The table below gives band gaps for 9 crystals of space group P2/m, calculated with LDA using FLEUR. All crystal structures were first relaxed with r2SCAN, and the calculations were then done on those structures. No calculation went into the mean atomic mass. It is derived from the formula of each crystal.

| crystal | band gap (eV) | mean atomic mass (u) |
|---|---|---|
| Y3Sc2InN6 | 0.466 | 46.3 |
| AlInCu2O4 | 1.081 | 41.6 |
| LiGa2Cd | 0.000 | 64.7 |
| Zr6HfTiN8 | 0.000 | 55.4 |
| SiGe3O8 | 2.278 | 31.2 |
| Ta5Nb | 0.000 | 166.3 |
| InAlN2 | 1.557 | 42.5 |
| Sc2AlIn3N6 | 0.887 | 45.4 |
| Sc2AlInN4 | 1.301 | 36.0 |

As a rule, the mean atomic mass is lower where the band gap is larger. This is a tendency, not a strict law. InAlN2 and AlInCu2O4 are an example where the tendency fails: the band gap of InAlN2 is larger (1.557 eV against 1.081 eV), and still its mean atomic mass, 42.5 u, is higher than the 41.6 u found for AlInCu2O4. Measured band gaps are usually larger than those calculated with LDA. Some of the crystals listed exist only on paper. Calculations like these do not show which of them can be made.